**Calculated density of states near the Fermi level and work function of films that contain silicon**

The values below are calculated, not measured. They give the density of states near the Fermi level and work function of 16 films that contain silicon, from optB88-vdW runs in CP2K. We did not relax the structures again. They had been relaxed with PBE before.

```json
[
  {"crystal": "Si2GeC(11-20)", "crystal structure": "P3m1", "film": "5.2 Å", "DOS within 0.2 eV of the Fermi level (states/eV per atom)": 0.49, "work function (eV)": 5.17},
  {"crystal": "NiIrSi2(100)", "crystal structure": "Pmn2_1", "film": "12.2 Å", "DOS within 0.2 eV of the Fermi level (states/eV per atom)": 0.33, "work function (eV)": 5.13},
  {"crystal": "TiPtSi2(100)", "crystal structure": "Pmn2_1", "film": "4.0 Å", "DOS within 0.2 eV of the Fermi level (states/eV per atom)": 0.64, "work function (eV)": 4.86},
  {"crystal": "MoSiC2(11-20)", "crystal structure": "P6_3mc", "film": "7.8 Å", "DOS within 0.2 eV of the Fermi level (states/eV per atom)": 0.34, "work function (eV)": 4.85},
  {"crystal": "MoSiGe(100)", "crystal structure": "I4mm", "film": "6.6 Å", "DOS within 0.2 eV of the Fermi level (states/eV per atom)": 0.78, "work function (eV)": 4.77},
  {"crystal": "PdSi(001)", "crystal structure": "P2_13", "film": "9.8 Å", "DOS within 0.2 eV of the Fermi level (states/eV per atom)": 0.38, "work function (eV)": 4.75},
  {"crystal": "WMoSi4(100)", "crystal structure": "C2/m", "film": "11.8 Å", "DOS within 0.2 eV of the Fermi level (states/eV per atom)": 0.40, "work function (eV)": 4.70},
  {"crystal": "Si3GeSnC3(11-20)", "crystal structure": "P3m1", "film": "8.4 Å", "DOS within 0.2 eV of the Fermi level (states/eV per atom)": 0.23, "work function (eV)": 4.69},
  {"crystal": "Ti2Si3Ge(100)", "crystal structure": "C2", "film": "6.4 Å", "DOS within 0.2 eV of the Fermi level (states/eV per atom)": 0.66, "work function (eV)": 4.53},
  {"crystal": "NbW2Si6(100)", "crystal structure": "C2/m", "film": "16.0 Å", "DOS within 0.2 eV of the Fermi level (states/eV per atom)": 0.43, "work function (eV)": 4.48},
  {"crystal": "NbSiC2(11-20)", "crystal structure": "R3m", "film": "8.0 Å", "DOS within 0.2 eV of the Fermi level (states/eV per atom)": 0.30, "work function (eV)": 4.33},
  {"crystal": "ZrTiSi4(110)", "crystal structure": "F222", "film": "8.6 Å", "DOS within 0.2 eV of the Fermi level (states/eV per atom)": 0.64, "work function (eV)": 4.16},
  {"crystal": "ZrTiSi2(010)", "crystal structure": "Pmc2_1", "film": "10.4 Å", "DOS within 0.2 eV of the Fermi level (states/eV per atom)": 0.74, "work function (eV)": 4.06},
  {"crystal": "HfTiSi2(010)", "crystal structure": "P2_1/m", "film": "7.4 Å", "DOS within 0.2 eV of the Fermi level (states/eV per atom)": 0.59, "work function (eV)": 3.93},
  {"crystal": "CaSi(001)", "crystal structure": "Cmcm", "film": "7.8 Å", "DOS within 0.2 eV of the Fermi level (states/eV per atom)": 0.51, "work function (eV)": 3.73},
  {"crystal": "HfPtSi2(010)", "crystal structure": "Pmc2_1", "film": "13.6 Å", "DOS within 0.2 eV of the Fermi level (states/eV per atom)": 0.57, "work function (eV)": 3.68}
]
```

Of all crystals here, Si2GeC(11-20) has the largest work function. Its value is 5.17 eV. The smallest work function belongs to HfPtSi2(010), with 3.68 eV. No clear pattern connects the work function with the density of states near the Fermi level in this table. Compare MoSiGe(100) with PdSi(001). Their work function is close, 4.77 eV and 4.75 eV. But the density of states near the Fermi level is 0.78 states/eV per atom for MoSiGe(100) and 0.38 states/eV per atom for PdSi(001).